Here we compare 8 point defects in crystals that contain silicon in terms of their distance to the site's neighbours, maximum gap near the Fermi level and change in volume per atom. The values were computed with PBE, using Quantum ESPRESSO.

```
crystal  crystal structure                                                              defect  mean distance to neighbours (Å)  max. gap near the Fermi level (eV)  change in volume (%)
SiGe3O8               P2/m                                                             12.5% N                             1.90                                0.65                 1.833
SiSnC2              P6_3mc                                           B-doped, cell of 32 atoms                             2.09                                1.02                 1.028
Si4SnC5               P3m1                                                                5% B                             1.97                                1.04                 1.007
Si6GeC5               P31m                                          Pb-doped, cell of 36 atoms                             2.28                                1.17                 3.082
SiC                 P6_3mc                                                             5.56% N                             1.91                                1.77                -0.633
Si5GeN8                I-4                                           B-doped, cell of 28 atoms                             1.61                                3.57                -2.547
MgSiN2              Pna2_1                                                             12.5% B                             1.62                                3.75                -1.986
SiO2              P4_2/mnm  F-doped, −3.6% biaxial strain in the (001) plane, cell of 24 atoms                             1.94                                4.73                 3.070
```

Of the crystals in the table, Pb-doped Si6GeC5 has the largest distance to the site's neighbours, at 2.28 Å, and B-doped Si5GeN8 the smallest, at 1.61 Å. The distance to the site's neighbours and the change in volume per atom broadly go together: where the distance to the site's neighbours is larger, the change in volume per atom is usually larger as well. One exception is B-doped SiSnC2: its distance to the site's neighbours of 2.09 Å is larger than that of F-doped SiO2 (1.94 Å), but its change in volume per atom, 1.028 %, is smaller than the 3.070 % of F-doped SiO2. A further exception involves Si4SnC5 with 5% B and SiGe3O8 with 12.5% N: Si4SnC5 with 5% B has the larger distance to the site's neighbours (1.97 Å against 1.90 Å), yet its change in volume per atom is smaller than that of SiGe3O8 with 12.5% N (1.007 % against 1.833 %).